Computed defect formation energy and density of states near the Fermi level of point defects in crystals that contain niobium

For 9 point defects in crystals that contain niobium we calculated the defect formation energy and density of states near the Fermi level with PBE+D3(BJ) in the unnamed code, and the results are gathered in the table below.

```json
[
  {"crystal": "NbSeS", "crystal structure": "P6_3mc", "defect": "Nb vacancy, cell of 23 atoms", "defect formation energy (eV)": 4.6, "DOS within 0.4 eV of the Fermi level (states/eV per atom)": 0.544},
  {"crystal": "NbWSe2S2", "crystal structure": "P3m1", "defect": "Se vacancy (next to 3 W), cell of 23 atoms", "defect formation energy (eV)": 3.4, "DOS within 0.4 eV of the Fermi level (states/eV per atom)": 0.448},
  {"crystal": "HfNbS4", "crystal structure": "P-3m1", "defect": "S vacancy (next to 3 Nb), cell of 23 atoms", "defect formation energy (eV)": 2.7, "DOS within 0.4 eV of the Fermi level (states/eV per atom)": 0.320},
  {"crystal": "HfNbSnS6", "crystal structure": "P3m1", "defect": "S vacancy (site 1 of 6), cell of 35 atoms", "defect formation energy (eV)": 1.8, "DOS within 0.4 eV of the Fermi level (states/eV per atom)": 0.265},
  {"crystal": "NbSnS4", "crystal structure": "P2/m", "defect": "S vacancy (next to 2 Nb and 1 Sn), cell of 23 atoms", "defect formation energy (eV)": 1.5, "DOS within 0.4 eV of the Fermi level (states/eV per atom)": 0.341},
  {"crystal": "TaNb3Se4S4", "crystal structure": "P3m1", "defect": "S interstitial, cell of 37 atoms", "defect formation energy (eV)": 1.3, "DOS within 0.4 eV of the Fermi level (states/eV per atom)": 0.564},
  {"crystal": "Nb3VSe8", "crystal structure": "P3m1", "defect": "V-on-Nb antisite (site 3 of 3), cell of 36 atoms", "defect formation energy (eV)": 0.6, "DOS within 0.4 eV of the Fermi level (states/eV per atom)": 0.617},
  {"crystal": "Nb2TeS3", "crystal structure": "Pmn2_1", "defect": "H interstitial, cell of 25 atoms", "defect formation energy (eV)": -0.5, "DOS within 0.4 eV of the Fermi level (states/eV per atom)": 0.585},
  {"crystal": "NbW3S8", "crystal structure": "Pmm2", "defect": "Li interstitial, cell of 25 atoms", "defect formation energy (eV)": -2.0, "DOS within 0.4 eV of the Fermi level (states/eV per atom)": 0.131}
]
```

No clear trend links the defect formation energy to the density of states near the Fermi level in the data shown here. For the 4 crystals that contain selenium, the density of states near the Fermi level averages 0.543 states/eV per atom, whereas the other crystals come to 0.328 states/eV per atom on average. Each defect is neutral, and its energy is computed for atoms exchanged with the pure elements.